**Crystals that contain hafnium: density of states near the Fermi level and formation energy**

Calculations with PBEsol in GPAW supply the density of states near the Fermi level and formation energy of 10 crystals that contain hafnium, which the following table sets side by side.

```
crystal                DOS within 0.2 eV of the Fermi level (states/eV per atom)  formation energy (eV/atom)
Zr2Hf3 (R-3m)                                                                1.7                      0.1273
ZrHfAlCu (F-43m)                                                             1.6                      0.1911
HfCoSb (half-Heusler)                                                        1.3                      0.2291
HfVSiGe (Pmm2)                                                               0.7                     -0.3325
Hf2Ga3Au3 (Amm2)                                                             0.5                     -0.4270
ZrHf2TiSi4 (Pmmm)                                                            0.5                     -0.5584
HfSe2 (fluorite)                                                             0.3                     -0.9622
SrCaHfNbO6 (I-4)                                                             0.3                     -3.1093
Hf3C2 (P6_3/mmc)                                                             0.3                     -0.7713
HfTiSe4 (Cmmm)                                                               0.2                     -1.0686
```

The highest density of states near the Fermi level belongs to Zr2Hf3 (1.7 states/eV per atom) and the lowest to HfTiSe4 (0.2 states/eV per atom). Where the density of states near the Fermi level is higher, the formation energy tends to be higher too. The trend does not hold for Zr2Hf3 and HfCoSb. The density of states near the Fermi level of Zr2Hf3 (1.7 states/eV per atom) exceeds that of HfCoSb (1.3 states/eV per atom), while the formation energy of Zr2Hf3 (0.1273 eV/atom) is lower than the 0.2291 eV/atom of HfCoSb.